## Table of mean nearest-neighbour distance and formation energy for crystals that contain iodine

The mean nearest-neighbour distance and formation energy below were calculated for 13 crystals that contain iodine with MACE-MPA-0+D3(BJ), using MACE. The mean atomic mass column is derived from the formula, not computed.

| crystal | structure | mean atomic mass (u) | mean nearest-neighbour distance (Å) | formation energy (eV/atom) |
|---|---|---|---|---|
| BaCSIN | P2_1/m | 64 | 2.09 | -1.0833 |
| Li4I3Cl | P3m1 | 55 | 2.58 | -1.5524 |
| BiIO | P4/nmm | 117 | 2.68 | -1.3161 |
| CdHg3I2Br6 | Pmm2 | 121 | 2.69 | -0.7682 |
| LaIO | P4/nmm | 94 | 2.74 | -3.1309 |
| AuI | wurtzite | 162 | 2.75 | -0.1013 |
| AgI | wurtzite | 117 | 2.81 | -0.4170 |
| CdHg3I8 | Pmm2 | 144 | 2.83 | -0.6681 |
| InAuI4 | C2/m | 137 | 2.96 | -0.5632 |
| Bi2I3Br3 | Cm | 130 | 2.96 | -0.9388 |
| Bi2IBr | C2/m | 156 | 3.01 | -0.6087 |
| Ba2SI2 | Ibam | 112 | 3.17 | -2.0942 |
| PbI2 | P3m1 | 154 | 3.25 | -0.9614 |

Crystals with a higher formation energy mostly have a higher mean atomic mass as well. Compare AgI and PbI2: the formation energy of AgI is higher (-0.4170 eV/atom against -0.9614 eV/atom), but its mean atomic mass is lower (117 u against 154 u).